Crystals that contain niobium: formation energy, bulk modulus, elastic constant C44 and minimum optical phonon frequency

For 10 crystals that contain niobium, the formation energy, bulk modulus, elastic constant C44 and minimum optical phonon frequency were calculated with PET-OMAD-S in UPET 0.3.1. The results are listed in the table below.

| crystal | formation energy (eV/atom) | bulk modulus (GPa) | C44 (GPa) | min. optical phonon at Γ (cm⁻¹) |
|---|---|---|---|---|
| Ta3Nb (Fm-3m) | 0.004 | 169 | 23.83 | 95.32 |
| NbVMo2 (F-43m) | -0.084 | 208 | 42.97 | 206.38 |
| Nb6BiSb (Pm-3) | -0.179 | 163 | 64.35 | 93.14 |
| NbSnC2 (P-3m1) | 0.471 | 136 | 69.53 | -147.70 |
| NbCu (P4/mmm) | 0.076 | 164 | 95.66 | 170.86 |
| Ta3NbC4 (P4/mmm) | -0.676 | 299 | 104.80 | 90.95 |
| TiTa2NbC4 (I-4m2) | -0.782 | 281 | 118.85 | 130.83 |
| Ta2NbC3 (P-3m1) | -0.672 | 296 | 195.76 | 88.59 |
| Ta5NbN6 (P-6) | -1.322 | 290 | 200.90 | 154.12 |
| TaNb4N5 (R-3m) | -1.170 | 337 | 212.30 | 83.41 |

Sorted by formation energy, the crystals fall roughly into the reverse order by bulk modulus. A higher formation energy usually comes with a lower bulk modulus. Ta3Nb and Nb6BiSb run against this tendency. Although the formation energy of Ta3Nb is higher, 0.004 eV/atom as against -0.179 eV/atom, its bulk modulus (169 GPa) is higher than that of Nb6BiSb (163 GPa). No crystal in the table exceeds the formation energy of NbSnC2, which is 0.471 eV/atom, and none falls below that of Ta5NbN6, which is -1.322 eV/atom.

Where a phonon frequency in the table is negative, it is to be read as imaginary, and the structure is then not stable in this form.